For 15 crystals of space group R3c that contain oxygen, the lattice parameter c and elastic constant C11 listed here come from calculations with PET-OMat-S, carried out in UPET.

```
crystal  c (Å)  C11 (GPa)
TiRuO3   14.63        171
LiNbO3   14.14        183
NaNbO3   14.04        187
TiInO3   13.78        216
LiTaO3   13.93        222
CoRuO3   13.82        261
MnPtO3   13.81        266
RuBiO3   12.72        267
CoSnO3   14.17        279
AlBiO3   13.44        286
CrInO3   14.04        306
CrCoO3   13.39        341
TiAlO3   13.32        349
MgSiO3   12.53        443
ZnSiO3   12.51        474
```

As a rule, crystals with a higher elastic constant C11 here have a smaller lattice parameter c, though the pattern is not without exceptions. CoSnO3 and TiInO3 go against the tendency: CoSnO3 has the higher elastic constant C11 of the two (279 GPa against 216 GPa), while its lattice parameter c is larger (14.17 Å against 13.78 Å). Of all the crystals listed, TiRuO3 has the largest lattice parameter c, namely 14.63 Å, and ZnSiO3 the smallest, namely 12.51 Å.